Sheets that contain selenium: minimum direct gap, electron affinity and ionisation energy

Listed below are 18 sheets that contain selenium together with their minimum direct gap, electron affinity and ionisation energy. All values were calculated with HSE06@PBE using GPAW. The crystal structures had been relaxed with r2SCAN+D3(BJ) before these calculations.

\begin{tabular}{lrrrr}
\hline
crystal & form & minimum direct gap (eV) & electron affinity (eV) & ionisation energy (eV) \\
\hline
TeSeO6 & 2 layers & 4.479 & 6.24 & 10.5 \\
Hf3SeS5 & 2 layers & 2.528 & 4.73 & 6.7 \\
Zr3Se2S4 & single layer & 2.521 & 4.72 & 6.6 \\
Hf4Se3S5 & single layer & 1.840 & 4.68 & 6.4 \\
ZrHf3Se3S5 & 2 layers & 1.675 & 4.84 & 6.4 \\
Pt2SnSe4S2 & 2 layers & 1.970 & 4.33 & 6.3 \\
HfSeS & 5 layers & 1.465 & 4.81 & 6.2 \\
ZrHfSe3S & single layer & 1.522 & 4.77 & 6.2 \\
GeAsSe & 2 layers & 2.622 & 3.57 & 6.1 \\
ZrHf2Se5S & single layer & 1.697 & 4.61 & 6.1 \\
AgBiP2Se6 & 2 layers & 2.427 & 3.72 & 6.0 \\
Zr2HfSe6 & 2 layers & 2.067 & 4.70 & 6.0 \\
ZrHfSe4 & 2 layers & 1.323 & 4.71 & 6.0 \\
Nb2SeS3Br4 & 2 layers & 2.175 & 3.66 & 5.8 \\
As2Se3 & 2 layers & 1.262 & 4.21 & 5.4 \\
AlSe & 5 layers & 2.869 & 3.28 & 5.3 \\
Bi2Sb2Te5Se & 3 layers & 0.608 & 4.42 & 5.0 \\
Sb4Te5Se & 2 layers & 0.666 & 4.23 & 4.9 \\
\hline
\end{tabular}

Among the listed crystals, the ionisation energy is highest for TeSeO6, at 10.5 eV, and lowest for Sb4Te5Se, at 4.9 eV. In general, the ionisation energy is higher where the electron affinity is larger. Bi2Sb2Te5Se and GeAsSe go against this. Although the electron affinity of Bi2Sb2Te5Se (4.42 eV) is larger than that of GeAsSe (3.57 eV), a lower ionisation energy is obtained for Bi2Sb2Te5Se: 5.0 eV against 6.1 eV.